**Bulk modulus, minimum optical phonon frequency, volume per atom and Young's modulus of crystals that contain tantalum**

The table lists bulk modulus, minimum optical phonon frequency, volume per atom and Young's modulus for 10 crystals that contain tantalum. All values are calculated with SevenNet-0 in SevenNet.

\begin{tabular}{lrrrr}
\hline
crystal & bulk modulus (GPa) & min. optical phonon at Γ (cm⁻¹) & volume per atom (Å³) & Young's modulus (GPa) \\
\hline
TaMnAlRu (F-43m) & 197.4 & 124 & 14.2 & 155.84 \\
TaAlCoIr (P4mm) & 292.5 & 77 & 13.7 & 121.63 \\
Ta2NbCN2 (P3m1) & 282.7 & 75 & 11.3 & 338.80 \\
TiTaSiGe (Pm) & 146.1 & 74 & 15.7 & 125.76 \\
Hf2TaVO8 (Cmm2) & 189.8 & 72 & 12.2 & 131.96 \\
TiTaAl2 (Pmmm) & 143.2 & 69 & 16.5 & 72.08 \\
TiTa4WC6 (C2/m) & 312.2 & 64 & 11.0 & 276.40 \\
Ta2W2Si5Ge3 (Pm) & 168.7 & 63 & 15.0 & 144.71 \\
TiTaW2 (P4/mmm) & 209.7 & 49 & 16.5 & 104.18 \\
TiTaW2 (Cmm2) & 202.2 & 46 & 16.7 & 85.37 \\
\hline
\end{tabular}

Volume per atom is largest for TiTaW2 (Cmm2) (16.7 Å³) and smallest for TiTa4WC6 (11.0 Å³). Crystals with a higher Young's modulus mostly have a smaller volume per atom. An exception is TaMnAlRu: its Young's modulus is higher than that of Hf2TaVO8 (155.84 GPa against 131.96 GPa), yet its volume per atom is larger (14.2 Å³ against 12.2 Å³). Crystals that contain titanium (5 of them) average 15.3 Å³ in volume per atom, against 13.3 Å³ for the others.